**Crystals that contain titanium and their calculated effective hole mass and effective electron mass**

Calculations with PBE in FLEUR supply the effective hole mass and effective electron mass of 8 crystals that contain titanium, and these values make up the table below.

| crystal | hole mass (mₑ) | electron mass (mₑ) |
|---|---|---|
| TiSiC2 (P6_3mc) | 0.7 | 0.37 |
| ZrHfTiO6 (P3m1) | 0.7 | 1.95 |
| TiNiSi (half-Heusler) | 1.1 | 0.93 |
| Mg4TiN4 (P-43m) | 1.2 | 2.85 |
| BaSrHfTiO6 (F-43m) | 1.2 | 0.67 |
| Ba2TiPbO6 (P4/mmm) | 1.3 | 0.29 |
| TiSiC2 (R3m) | 1.4 | 0.81 |
| TiSiO4 (P-42_1m) | 1.9 | 2.18 |

In this table, the effective hole mass and the effective electron mass show no clear relation to each other. The effective electron mass ranges from 0.29 mₑ for Ba2TiPbO6 to 2.85 mₑ for Mg4TiN4.